Crystals of two elements: calculated density of states near the Fermi level and mean nearest-neighbour distance

For each of 9 crystals of two elements, the workflow calculated the density of states near the Fermi level and mean nearest-neighbour distance with rev-vdW-DF2, using VASP. The results are collected in the following table.

```
crystal   structure  DOS within 0.2 eV of the Fermi level (states/eV per atom)  mean nearest-neighbour distance (Å)
ZrTe2          R-3m                                                      0.332                                 2.90
ReTe2           R3m                                                      0.813                                 2.70
HfSi2        P6/mmm                                                      0.533                                 2.53
AlCo           R-3m                                                      0.890                                 2.47
FeCl2     CdI2 type                                                      0.805                                 2.45
MnCo3    Cu3Au type                                                      1.434                                 2.44
Ta2P3         P-6m2                                                      0.571                                 2.37
Se2C      CdI2 type                                                      0.618                                 2.27
Nb2C      CdI2 type                                                      0.457                                 2.19
```

The density of states near the Fermi level gives little indication of the mean nearest-neighbour distance here, since the two do not follow each other in any clear way. Looking at the mean nearest-neighbour distance column, ZrTe2 stands at the top with 2.90 Å, whereas Nb2C, at 2.19 Å, has the smallest mean nearest-neighbour distance of the table.